## Films that contain copper: computed work function, surface energy and density of states near the Fermi level

Calculations with PBEsol in SIESTA 5.4.2 were carried out for 6 films that contain copper, and the resulting work function, surface energy and density of states near the Fermi level are collected in the table.

```
crystal        crystal structure    film  work function (eV)  surface energy (J/m²)  DOS within 0.2 eV of the Fermi level (states/eV per atom)
Al6Ni5Cu(010)               Cmmm  18.3 Å               4.612                  1.951                                                      0.420
CuAgRu(100)                 I4mm   3.9 Å               4.132                  2.059                                                      1.316
Ca2Cu(010)                  Pnma   4.1 Å               1.948                  0.867                                                      0.595
Ni3Cu4(100)                 C2/m   8.2 Å               4.606                  2.546                                                      1.042
Al5Cu4Ag(010)                 Cm   8.2 Å               4.530                  1.509                                                      0.334
LaAl3Cu(100)                I4mm   8.5 Å               3.659                  1.545                                                      0.626
```

Density of states near the Fermi level and surface energy follow each other loosely: the crystals with a higher density of states near the Fermi level are mostly those with a higher surface energy. Exceptions exist, such as CuAgRu(100) compared with Ni3Cu4(100). The density of states near the Fermi level of CuAgRu(100) (1.316 states/eV per atom) is higher than that of Ni3Cu4(100) (1.042 states/eV per atom), but its surface energy (2.059 J/m²) is lower than 2.546 J/m². The 3 crystals that contain aluminium have a mean density of states near the Fermi level of 0.460 states/eV per atom. For the remaining crystals it is 0.984 states/eV per atom. In terms of density of states near the Fermi level, CuAgRu(100) comes out on top with 1.316 states/eV per atom, and Al5Cu4Ag(010) at the bottom with 0.334 states/eV per atom.